# Crystals of space group P6/mmm: density and volume per atom

For 8 crystals of space group P6/mmm, the density and volume per atom given below were obtained from r2SCAN calculations carried out in VASP. The mean atomic mass is not a result of the calculations but follows directly from the chemical formula.

| crystal | density (g/cm³) | volume per atom (Å³) | mean atomic mass (u) |
|---|---|---|---|
| K | 0.8 | 76.48 | 39 |
| Sr3ZnB2 | 3.1 | 30.89 | 58 |
| TaN | 14.0 | 11.59 | 97 |
| KIr | 7.3 | 26.29 | 116 |
| TlGe2 | 7.3 | 26.34 | 117 |
| InW2 | 14.9 | 17.91 | 161 |
| Os | 21.8 | 14.46 | 190 |
| Ir | 20.4 | 15.67 | 192 |

The density ranges from 0.8 g/cm³ for K to 21.8 g/cm³ for Os. Mean atomic mass and density are positively correlated in this set: crystals whose mean atomic mass is higher mostly have a higher density. Compared with TaN, TlGe2 combines a higher mean atomic mass (117 u versus 97 u) with a lower density (7.3 g/cm³ versus 14.0 g/cm³), contrary to the tendency stated above. That TlGe2 is less dense than TaN while having heavier atoms is explained by the greater room its atoms occupy, with a volume per atom of 26.34 Å³ against 11.59 Å³. Density is mean atomic mass divided by volume per atom, so this is the whole explanation.